**Comparing crystals that contain potassium by density and Young's modulus**

This step of the workflow collects the density and Young's modulus of 7 crystals that contain potassium, each calculated with PET-MAD-S 1.6 using UPET.

| crystal | structure | density (g/cm³) | Young's modulus (GPa) |
|---|---|---|---|
| KAlF4 | I-4m2 | 2.58 | 29.22 |
| KAgGeS3 | P2_1 | 3.43 | 19.58 |
| RbKCd2F6 | Fm-3m | 4.54 | 68.78 |
| CsKMg2F6 | Fm-3m | 4.04 | 115.23 |
| K2Sn2CS | P3m1 | 3.92 | 46.46 |
| K6MgTe4 | P6_3mc | 2.89 | 18.01 |
| CsRb2KZr2F12 | P3m1 | 3.96 | 35.40 |

The density ranges from 2.58 g/cm³ for KAlF4 to 4.54 g/cm³ for RbKCd2F6. Across most of the table, the crystals with a higher Young's modulus are also the ones with a higher density. One exception is KAlF4 compared with KAgGeS3: its Young's modulus is higher, 29.22 GPa against 19.58 GPa, but its density of 2.58 g/cm³ is lower than the 3.43 g/cm³ of KAgGeS3.